Take 9 films that contain arsenic. Their minimum direct gap, ionisation energy and electron affinity were worked out with PBE+D3 in VASP 6.6.1, and that is what the table shows. The geometries used here come from an earlier relaxation with PBEsol.

```
crystal           crystal structure                     film  minimum direct gap (eV)  ionisation energy (eV)  electron affinity (eV)
Al3As2P(100)                  I-4m2                    9.9 Å                     1.13                   5.400                    4.62
GaAlAs2(11-20)                  R3m                   10.1 Å                     1.11                   5.118                    4.36
In2AsP(11-20)                   R3m                    8.5 Å                     1.10                   5.042                    3.94
GaInSbAs(11-20)                P3m1                    8.6 Å                     1.00                   4.837                    3.84
Al4GaAs5(100)                   I-4                   18.0 Å                     0.71                   4.950                    4.29
Ga5SbAs4(010)                  Imm2                   10.2 Å                     0.62                   4.558                    4.21
Ga2AsN(11-20)                   R3m                    7.1 Å                     0.59                   4.877                    4.35
Ba2CdAs2(100)                Cmc2_1                    9.1 Å                     0.55                   3.412                    2.86
Be5Sn5As4P6(110)                  –  10 Å, As at the surface                     0.48                   4.885                    4.60
```

Of all the crystals here, the minimum direct gap is largest for Al3As2P(100) (1.13 eV) and smallest for Be5Sn5As4P6(110) (0.48 eV). Looking across the table, a larger minimum direct gap tends to come with a higher ionisation energy. An exception is Ga5SbAs4(010): its minimum direct gap is larger than that of Be5Sn5As4P6(110) (0.62 eV against 0.48 eV), yet its ionisation energy is lower (4.558 eV against 4.885 eV). Averaged over the 3 crystals that contain aluminium, the minimum direct gap is 0.98 eV. For the remaining ones it is 0.72 eV.